The 7 crystals that contain boron in this table are compared by effective hole mass, minimum direct gap and mean nearest-neighbour distance. The calculations used revTPSS and were run in VASP 6.6.1.

| crystal | structure | hole mass (mₑ) | minimum direct gap (eV) | mean nearest-neighbour distance (Å) |
|---|---|---|---|---|
| Al3B2As3P2 | Imm2 | 0.3 | 0.491 | 2.2282 |
| Al2GaBN4 | I-42m | 0.6 | 2.998 | 1.7266 |
| YScB2S6 | R-3 | 0.6 | 2.175 | 1.9910 |
| ScInB2S6 | R-3 | 0.6 | 1.789 | 1.9741 |
| LaScB2S6 | R-3 | 0.7 | 2.230 | 2.0064 |
| ScBN2 | P3m1 | 1.1 | 2.080 | 1.6976 |
| LiBO2 | P2_1/c | 2.0 | 5.808 | 1.5004 |

The mean nearest-neighbour distance ranges from 1.5004 Å for LiBO2 to 2.2282 Å for Al3B2As3P2. There is a general tendency for the mean nearest-neighbour distance to be smaller where the effective hole mass is larger. The tendency does not hold for LaScB2S6 and Al2GaBN4. The effective hole mass of LaScB2S6, 0.7 mₑ, is larger than that of Al2GaBN4, 0.6 mₑ, but its mean nearest-neighbour distance, 2.0064 Å, is larger than the 1.7266 Å of Al2GaBN4.